Calculated values of mean nearest-neighbour distance and surface energy for 9 films that contain phosphorus follow. All runs used PET-OMat-S in UPET.

| crystal | crystal structure | film | mean nearest-neighbour distance (Å) | surface energy (J/m²) |
|---|---|---|---|---|
| FeP2(010) | Pnnm | 14.0 Å | 2.2246 | 1.7 |
| BaZrPI(11-20) | R3m | 6.1 Å | 2.8066 | 0.4 |
| Ga2AsP(110) | C2/m | 7.6 Å | 2.3924 | 0.7 |
| WP(100) | I4_1md | 9.6 Å | 2.4208 | 2.2 |
| Al2AsP(110) | Pmn2_1 | 13.6 Å | 2.3787 | 0.7 |
| TaWMoP3(11-20) | P3m1 | 8.1 Å | 2.4366 | 2.3 |
| LaRu2P2(101) | I4/mmm | 11.3 Å | 2.4820 | 1.5 |
| NbPSe(100) | Immm | 3.4 Å | 2.4525 | 0.8 |
| Al3Ga2As3P2(010) | Cm | 7.9 Å | 2.3888 | 0.7 |

No clear trend links surface energy and mean nearest-neighbour distance across these crystals. Averaged over the 3 crystals that contain arsenic, the surface energy is 0.7 J/m². The remaining crystals average 1.5 J/m².